# Computed maximum zone-centre phonon frequency without LO shift and formation energy, crystals that contain cobalt

GPAW 26.7.0 was used with LDA to calculate the maximum zone-centre phonon frequency without LO shift and formation energy of the 6 crystals that contain cobalt tabulated below. Mean atomic masses are included for reference and are derived from the formulae, not from the calculations.

| crystal | structure | mean atomic mass (u) | max. phonon at Γ, no LO shift (cm⁻¹) | formation energy (eV/atom) |
|---|---|---|---|---|
| CoNiSi2 | P4/mmm | 43.4 | 403 | −0.47 |
| NbMnAlCo | F-43m | 58.4 | 342 | −0.38 |
| CoCu | CsCl type | 61.2 | 291 | 0.27 |
| ZnCo | CsCl type | 62.2 | 283 | −0.03 |
| Co2NiGe2 | P3m1 | 64.4 | 362 | −0.25 |
| TaMnAlCo | F-43m | 80.5 | 342 | −0.43 |

CoNiSi2 has the highest maximum zone-centre phonon frequency without LO shift of all entries, at 403 cm⁻¹. At the other end is ZnCo, with 283 cm⁻¹. On the whole, formation energy and maximum zone-centre phonon frequency without LO shift move in opposite directions: where the formation energy is higher, the maximum zone-centre phonon frequency without LO shift tends to be lower. Co2NiGe2 and TaMnAlCo go against this tendency. The formation energy of Co2NiGe2 is higher (−0.25 eV/atom compared with −0.43 eV/atom), but its maximum zone-centre phonon frequency without LO shift, at 362 cm⁻¹, is higher than the 342 cm⁻¹ of TaMnAlCo.